Crystals that contain indium: calculated mean nearest-neighbour distance and minimum direct gap

Calculations with VASP at the optB88-vdW level yielded the mean nearest-neighbour distance and minimum direct gap reported below for 11 crystals that contain indium. The column of mean atomic masses is derived from the formulas and is not a result of the calculations.

```
crystal     structure  mean nearest-neighbour distance (Å)  mean atomic mass (u)  minimum direct gap (eV)
In4SeC2S          I-4                                2.322                    74                    0.299
AlInO3           Imma                                1.952                    38                    1.865
Al2InN3         I-4m2                                1.956                    35                    1.711
InP          wurtzite                                2.575                    73                    0.369
AlIn2N3        P6_3mc                                2.031                    50                    0.414
In2O3            R-3c                                2.149                    56                    1.092
AlInCu2Te4        I-4                                2.640                    97                    0.406
Al2InAsP2        P3m1                                2.436                    51                    1.446
AlIn2AsP2       I-4m2                                2.509                    66                    0.638
Li2InRhO4       P-3m1                                1.864                    37                    0.457
In2BP3           Imm2                                2.196                    56                    0.580
```

The mean atomic mass and the mean nearest-neighbour distance tend to increase together, so that crystals whose mean atomic mass is higher mostly show a larger mean nearest-neighbour distance. For In4SeC2S and AlIn2AsP2 the tendency does not hold. With 74 u, the mean atomic mass of In4SeC2S is higher than the 66 u of AlIn2AsP2, yet its mean nearest-neighbour distance, 2.322 Å, is smaller than 2.509 Å. Among the crystals in the table, AlInCu2Te4 has the largest mean nearest-neighbour distance (2.640 Å), whereas Li2InRhO4 has the smallest (1.864 Å).